We computed ionisation energy, band gap and electron affinity with PBE+D3(BJ) in VASP 6.6.1 for 8 sheets that contain copper, and the table gives the results.

| crystal | form | ionisation energy (eV) | band gap (eV) | electron affinity (eV) |
|---|---|---|---|---|
| Cu2WS4 | 2 layers | 5.69 | 1.532 | 4.161 |
| CuTeBr | 2 layers | 5.13 | 0.932 | 4.197 |
| InCuTe2 | single layer | 4.59 | 0.835 | 3.760 |
| CuI | turned 180°, I over I | 4.69 | 1.865 | 2.824 |
| InCuP2Se6 | single layer | 5.00 | 0.618 | 4.385 |
| AlCuI4 | 3 layers | 4.75 | 0.487 | 4.258 |
| CuAgI2 | 2 layers | 4.96 | 1.465 | 3.494 |
| CuCl | 3 layers | 5.76 | 2.283 | 3.473 |

The band gap runs from 0.487 eV for AlCuI4 up to 2.283 eV for CuCl. As a rule, crystals with a larger band gap here have a smaller electron affinity, though not every pair follows it. The tendency does not hold for Cu2WS4 and InCuTe2. The band gap is 1.532 eV for Cu2WS4 and 0.835 eV for InCuTe2, while the electron affinity is 4.161 eV and 3.760 eV respectively, so the electron affinity of Cu2WS4 is larger.